### Effective hole masses of crystals of three elements: calculated values

This exercise uses calculated data for 8 crystals of three elements. The table gives effective hole masses, obtained with PBE+D4 in CP2K. Note on the mass column: it comes from the formula alone, not from the calculations.

| crystal | hole mass (mₑ) | mean atomic mass (u) |
|---|---|---|
| NaBrO3 (P2_13) | 8.2 | 30.18 |
| NaIO3 (P2_13) | 2.4 | 39.58 |
| LuPO4 (P6_222) | 4.0 | 44.99 |
| K2BrCl (P4/mmm) | 1.4 | 48.39 |
| Al3SbAs2 (I-4m2) | 0.2 | 58.76 |
| NaBiO2 (C2/c) | 0.5 | 65.99 |
| In2SeS (P-3m1) | 0.2 | 85.17 |
| Ga2TeSe (P-3m1) | 0.1 | 86.50 |

For NaBrO3 the effective hole mass is 8.2 mₑ, the largest value in the table. For Ga2TeSe it is 0.1 mₑ, the smallest value. There is a general trend between the effective hole mass and the mean atomic mass. It is not strict, but a larger effective hole mass mostly means a lower mean atomic mass. An exception to the trend: LuPO4 has a larger effective hole mass than NaIO3 (4.0 mₑ against 2.4 mₑ), but a higher mean atomic mass (44.99 u against 39.58 u). Of the crystals in the table, 4 contain oxygen. Their average effective hole mass is 3.8 mₑ. For the remaining crystals the average is 0.5 mₑ.